We calculated the mean nearest-neighbour distance and density of states near the Fermi level for 8 crystals of space group I4/mmm that contain antimony, using PBE in VASP 6.6.1, and collected the results in the table that follows. The mean atomic mass isn't a result of the calculations. It follows directly from the formula.

| crystal | mean atomic mass (u) | mean nearest-neighbour distance (Å) | DOS within 0.2 eV of the Fermi level (states/eV per atom) |
|---|---|---|---|
| NdFe2Sb2 | 99.89 | 2.77 | 1.48 |
| La2Sb | 133.19 | 3.32 | 1.37 |
| Na2Ti2Sb2O | 57.32 | 2.60 | 0.54 |
| Ce2Sb | 134.00 | 3.21 | 3.78 |
| Ba2Sb | 132.14 | 3.59 | 0.61 |
| FeRh2Sb | 95.86 | 2.74 | 0.73 |
| ZnAu2Sb2 | 140.57 | 2.93 | 0.51 |
| Ti2Sb | 72.50 | 2.79 | 0.96 |

If you run down the column, Ba2Sb has the largest mean nearest-neighbour distance at 3.59 Å, and Na2Ti2Sb2O has the smallest at 2.60 Å. The mean atomic mass and the mean nearest-neighbour distance go the same way on the whole, in that the higher the one, the larger the other, as a rule rather than without fail. An exception is ZnAu2Sb2: its mean atomic mass is higher than that of Ba2Sb (140.57 u against 132.14 u), yet its mean nearest-neighbour distance is smaller (2.93 Å against 3.59 Å).